Calculated density and lattice parameter a of crystals of space group Im-3

This entry collects the density and lattice parameter a of 15 crystals of space group Im-3. The values are results of PET-OMAD-S calculations performed with UPET. The mean atomic mass given in the table is determined by the composition alone and does not derive from the calculations.

```
crystal    mean atomic mass (u)  density (g/cm³)  a (Å)
NbAl12                     32.1            3.152  7.600
Al12Mo                     32.3            3.262  7.532
Al12W                      39.0            3.940  7.535
LaFe4P12                   43.2            5.232  7.752
LaRu4P12                   53.8            5.857  8.035
WO3                        58.0            6.989  7.610
CoSb3                     106.1            7.758  8.989
LaRu4As12                  84.8            7.798  8.501
RhSb3                     117.0            7.852  9.252
LaRu4Sb12                 117.9            8.380  9.261
IrSb3                     139.4            9.270  9.279
CaOs4Sb12                 133.1            9.289  9.317
SrOs4Sb12                 135.9            9.448  9.329
LaOs4As12                 105.8            9.588  8.541
LaOs4Sb12                 138.9            9.735  9.304
```

The lattice parameter a generally increases with the mean atomic mass. Where the mean atomic mass is higher, the lattice parameter a is for the most part larger too. The tendency does not hold for IrSb3 and CaOs4Sb12. With a mean atomic mass of 139.4 u, IrSb3 lies above CaOs4Sb12 at 133.1 u, yet the lattice parameter a of IrSb3 is smaller, with 9.279 Å against 9.317 Å.

A steady rise in the lattice parameter a is seen as one element moves down its group: CoSb3 8.989 Å, RhSb3 9.252 Å, IrSb3 9.279 Å. The 7 crystals that contain antimony have a mean lattice parameter a of 9.247 Å, while the remaining crystals have a mean of 7.888 Å. The largest lattice parameter a in the table belongs to SrOs4Sb12 (9.329 Å). The smallest is that of Al12Mo (7.532 Å).